## Elastic constant C11 and bulk modulus of crystals of two elements

I ran PBEsol calculations in the unnamed code for 8 crystals of two elements. The table gives the resulting elastic constant C11 and bulk modulus for each of them.

```json
[
  {"crystal": "SiSn4", "structure": "R-3m", "C11 (GPa)": 81.1, "bulk modulus (GPa)": 47.2},
  {"crystal": "ScN", "structure": "zinc blende", "C11 (GPa)": 178.7, "bulk modulus (GPa)": 149.2},
  {"crystal": "Nb2Si", "structure": "CdI2 type", "C11 (GPa)": 214.7, "bulk modulus (GPa)": 161.8},
  {"crystal": "Ni7Au", "structure": "Fm-3m", "C11 (GPa)": 295.7, "bulk modulus (GPa)": 219.7},
  {"crystal": "AlFe7", "structure": "I4/mmm", "C11 (GPa)": 340.9, "bulk modulus (GPa)": 166.1},
  {"crystal": "TiO2", "structure": "I4_1/amd", "C11 (GPa)": 356.6, "bulk modulus (GPa)": 191.7},
  {"crystal": "Nb3Ni", "structure": "Pm-3n", "C11 (GPa)": 373.5, "bulk modulus (GPa)": 197.5},
  {"crystal": "Nb3Ir", "structure": "Pm-3n", "C11 (GPa)": 450.6, "bulk modulus (GPa)": 239.5}
]
```

Crystals with a higher bulk modulus mostly have a higher elastic constant C11 as well. Not every pair fits. The elastic constant C11 of Ni7Au is lower than that of TiO2 (295.7 GPa against 356.6 GPa), although the bulk modulus of Ni7Au is higher (219.7 GPa against 191.7 GPa).